## Mean nearest-neighbour distance and surface energy in films with (001) faces

For 19 films with (001) faces, the table gives the mean nearest-neighbour distance and surface energy as calculated with PET-MAD-S 1.6 in UPET.

```
crystal,crystal structure,film,mean nearest-neighbour distance (Å),surface energy (J/m²)
ZrHf2C3(001),Immm,19.8 Å,2.2814,3.8
WB(001),Cmcm,7.8 Å,2.0477,3.6
Ir(001),fcc,9.7 Å,2.6614,3.0
Ta(001),bcc,6.6 Å,2.7626,3.0
TiSi(001),Pnma,10.0 Å,2.4522,2.5
SnO2(001),rutile,4.9 Å,1.9602,2.3
RuSi(001),P2_13,4.7 Å,2.3922,2.3
MgTa2O6(001),P4_2/mnm,9.2 Å,1.8827,2.2
Nb2W(001),Fmmm,20.6 Å,2.7555,2.1
HfC(001),rock salt,9.3 Å,2.2624,1.8
Zr(001),fcc,11.3 Å,3.0866,1.6
ZrTiO4(001),P2/c,7.7 Å,1.9232,1.2
Ag(001),fcc,8.3 Å,2.8713,1.0
Ga2Cu(001),P4/mmm,5.8 Å,2.6084,1.0
LuVO4(001),I4_1/a,11.0 Å,1.8054,0.8
SnC(001),Pnnm,7.1 Å,1.8289,0.6
BaO(001),rock salt,16.8 Å,2.6498,0.4
IrTe2(001),Pa-3,9.8 Å,2.6112,0.3
GaHg(001),P2_13,5.7 Å,2.7330,0.2
```

ZrHf2C3(001) has the highest surface energy in the table, 3.8 J/m², and GaHg(001) has the lowest surface energy, 0.2 J/m². Here the surface energy gives no clear guide to the mean nearest-neighbour distance.